# Crystals that contain gallium: band gap and formation energy

Listed here are 6 crystals that contain gallium with their band gap and formation energy. All values were calculated with PBEsol in Quantum ESPRESSO.

<table>
<tr><th>crystal</th><th>structure</th><th>band gap (eV)</th><th>formation energy (eV/atom)</th></tr>
<tr><td>Ga3AsPN</td><td>P3m1</td><td>0.00</td><td>−0.179</td></tr>
<tr><td>Ga2SbP</td><td>R3m</td><td>0.00</td><td>−0.183</td></tr>
<tr><td>Ga3As2P</td><td>Pmm2</td><td>0.81</td><td>−0.335</td></tr>
<tr><td>Ga3AsP2</td><td>P-4m2</td><td>1.25</td><td>−0.369</td></tr>
<tr><td>Ga5InN6</td><td>P3m1</td><td>0.80</td><td>−0.475</td></tr>
<tr><td>Y2Al3Ga3N8</td><td>Pm</td><td>2.27</td><td>−1.062</td></tr>
</table>

Where the band gap is larger, the formation energy is in most cases lower. For Ga3As2P and Ga5InN6, the tendency is reversed. Although Ga3As2P has the larger band gap (0.81 eV against 0.80 eV), its formation energy of −0.335 eV/atom is higher than that of Ga5InN6, −0.475 eV/atom.

The PBEsol results for band gaps usually underestimate the measured values.